## Table: formation energy and volume per atom for crystals that contain iron

The table lists formation energy and volume per atom for 15 crystals that contain iron, calculated with PBE in SIESTA 5.4.2.

```
crystal      structure  formation energy (eV/atom)  volume per atom (Å³)
Mg2FeH6          Fm-3m                     −0.3492                   7.3
LiFe6P4          P-6m2                     −0.4865                  11.6
Ca2NbFeO6       P4/mmm                     −2.6359                  12.3
FeCoNiPd          Pmmm                     −0.0289                  12.3
FeAs              Pnma                     −0.1131                  13.9
Fe2PdPt           Pmmm                     −0.1784                  14.0
Ba2FeNiF8           Cm                     −3.0318                  15.4
FeCo8Se6S2      I4/mmm                     −0.1790                  15.5
FeAs2             Pnnm                     −0.1520                  15.6
LaFePtSi2        I-4m2                     −0.7928                  17.4
Y4MnFe3Si4       P-4m2                     −0.6015                  18.0
LaFePtGe2        I-4m2                     −0.6392                  19.4
Sc2Hf4FeSb2       Amm2                     −0.4032                  21.1
Sc6FeSb2         P-62m                     −0.5776                  22.0
LaFePtSn2        I-4m2                     −0.4316                  23.2
```

No clear trend links volume per atom to formation energy in this table. Compare Ba2FeNiF8 and FeAs2. Their volumes per atom nearly match at 15.4 Å³ and 15.6 Å³, while their formation energies stand clearly apart at −3.0318 eV/atom and −0.1520 eV/atom. Of the crystals listed, 3 contain lanthanum. Their mean volume per atom is 20.0 Å³, that of the others 14.9 Å³.